Crystals of space group Immm: bulk modulus, Young's modulus and longitudinal speed of sound

Below are 11 crystals of space group Immm. For each one, the table shows the bulk modulus, Young's modulus and longitudinal speed of sound that come out of our MACE-MPA-0 calculations in MACE 0.3.16.

```
crystal      bulk modulus (GPa)  Young's modulus (GPa)  longitudinal speed of sound (km/s)
YSc2Sb3                   62.78                  95.32                               4.520
Y3Sb2P                    67.31                 104.84                               4.760
CoNi5Pt2                 219.47                 252.24                               5.282
Y3As2P                    80.50                 130.44                               5.435
Co2Ni2Rh                 208.10                 264.39                               6.018
Ir3RuO8                  255.96                 226.46                               6.037
Y3In2N5                  153.34                 231.87                               6.444
IrRu3O8                  240.84                 212.60                               6.636
Ca2Mg2CdO5               123.43                 192.95                               7.219
Ta3NbAl4O16              200.50                 276.26                               7.290
VCrB4                    269.29                 517.23                              10.284
```

Bulk modulus and Young's modulus tend to move together here: a higher bulk modulus usually comes with a higher Young's modulus. Not every pair follows it. Ir3RuO8 has a bulk modulus of 255.96 GPa and Ta3NbAl4O16 one of 200.50 GPa, but the Young's modulus of Ir3RuO8 is 226.46 GPa, which is lower than the 276.26 GPa of Ta3NbAl4O16.